## Bulk modulus, volume per atom and Young's modulus of crystals of space group Pm

Calculated values (PET-OMat-S, UPET) of the bulk modulus, volume per atom and Young's modulus for 11 crystals of space group Pm follow.

| crystal | bulk modulus (GPa) | volume per atom (Å³) | Young's modulus (GPa) |
|---|---|---|---|
| MnFe3B4 | 238.1 | 8.1 | 369.49 |
| ZnAl2FeNi2 | 155.3 | 11.9 | 173.70 |
| TaCo4Ni3Si4 | 190.5 | 11.7 | 161.50 |
| CoPd3Pt4Si8 | 163.0 | 14.8 | 161.48 |
| CoNi2PdGe4 | 137.8 | 14.3 | 143.59 |
| Ni2PdPtSiGe3 | 136.3 | 14.8 | 140.50 |
| Ti4CoPt3Si8 | 134.6 | 15.3 | 123.97 |
| NiCu5Sn2 | 116.0 | 14.1 | 121.40 |
| Pd8Si3Ge | 161.6 | 14.7 | 105.84 |
| Ta2PtWSi2Ge2 | 156.2 | 15.8 | 96.00 |
| Si3Ge2PbC2 | 66.3 | 17.0 | 91.87 |

Crystals with a higher Young's modulus mostly have a smaller volume per atom. An exception: CoPd3Pt4Si8, with Young's modulus 161.48 GPa, has a volume per atom of 14.8 Å³, while NiCu5Sn2, with Young's modulus 121.40 GPa, has 14.1 Å³. So CoPd3Pt4Si8 has the higher Young's modulus, but its volume per atom is larger. The largest volume per atom in the table belongs to Si3Ge2PbC2 (17.0 Å³), the smallest to MnFe3B4 (8.1 Å³).